Ionisation energy and electron affinity of films that contain oxygen

We calculated the ionisation energy and electron affinity of 6 films that contain oxygen. The method was vdW-DF-C09, and the program was SIESTA 5.4.2. The crystal structures were relaxed beforehand with HSE06.

\begin{tabular}{lrrrr}
\hline
crystal & crystal structure & film & ionisation energy (eV) & electron affinity (eV) \\
\hline
ZnGeO3(100) & Pnma & 5.1 Å & 6.193 & 4.65 \\
TiO2(110) & Pbcn & 10.5 Å & 7.159 & 4.50 \\
Ca2PtO4(100) & Pbam & 14.3 Å & 3.983 & 3.39 \\
La2MgHfO6(11-20) & R-3 & 8.6 Å & 5.662 & 1.94 \\
CaWO4(101) & I4\_1/a & 14.2 Å & 5.983 & 1.69 \\
Ba4P2O(110) & Cmce & 13.0 Å & 1.642 & 0.40 \\
\hline
\end{tabular}

ZnGeO3(100) has the largest electron affinity in the table, 4.65 eV. Ba4P2O(110) has the smallest, 0.40 eV. Crystals with a larger electron affinity mostly have a higher ionisation energy as well. There are exceptions. Among the departures from this tendency is Ca2PtO4(100). Its electron affinity of 3.39 eV exceeds the 1.69 eV of CaWO4(101), whereas its ionisation energy (3.983 eV) is lower than the 5.983 eV found for CaWO4(101).